Table of maximum atomic spin moment, volume per atom and density for crystals of space group Cmmm that contain germanium

This entry collects 7 crystals of space group Cmmm that contain germanium. For each one I list the maximum atomic spin moment, volume per atom and density, calculated in the unnamed plane-wave code at the PBEsol level.

```json
[
  {"crystal": "MnCd2Re5Ge4", "max. spin moment of an atom (μB)": 2.79, "volume per atom (Å³)": 17.4, "density (g/cm³)": 11.913},
  {"crystal": "Mn3Cd2Re3Ge4", "max. spin moment of an atom (μB)": 2.81, "volume per atom (Å³)": 16.8, "density (g/cm³)": 10.187},
  {"crystal": "Mn3CoIr2Ge6", "max. spin moment of an atom (μB)": 1.86, "volume per atom (Å³)": 15.2, "density (g/cm³)": 9.508},
  {"crystal": "Mn3Co2IrGe6", "max. spin moment of an atom (μB)": 1.92, "volume per atom (Å³)": 14.5, "density (g/cm³)": 8.663},
  {"crystal": "Mn3Co2PtGe6", "max. spin moment of an atom (μB)": 2.05, "volume per atom (Å³)": 14.6, "density (g/cm³)": 8.643},
  {"crystal": "Mn3Co2RuGe6", "max. spin moment of an atom (μB)": 1.76, "volume per atom (Å³)": 14.5, "density (g/cm³)": 7.842},
  {"crystal": "Mn3Co2NiGe6", "max. spin moment of an atom (μB)": 1.72, "volume per atom (Å³)": 13.9, "density (g/cm³)": 7.717}
]
```

The volume per atom runs from 13.9 Å³ for Mn3Co2NiGe6 up to 17.4 Å³ for MnCd2Re5Ge4. The volume per atom and the density tend to rise together in this table, although a few rows break the pattern.

I note Mn3Co2PtGe6 as an exception. Against Mn3Co2IrGe6, it has the larger volume per atom (14.6 Å³ against 14.5 Å³), while its density is lower (8.643 g/cm³ against 8.663 g/cm³). The density follows from two numbers, the mean atomic mass in u and the volume per atom in Å³. Dividing the first by the second and multiplying by 1.6605 gives g/cm³.

Whether every crystal here can be made is not something these calculations show. Some are only on paper.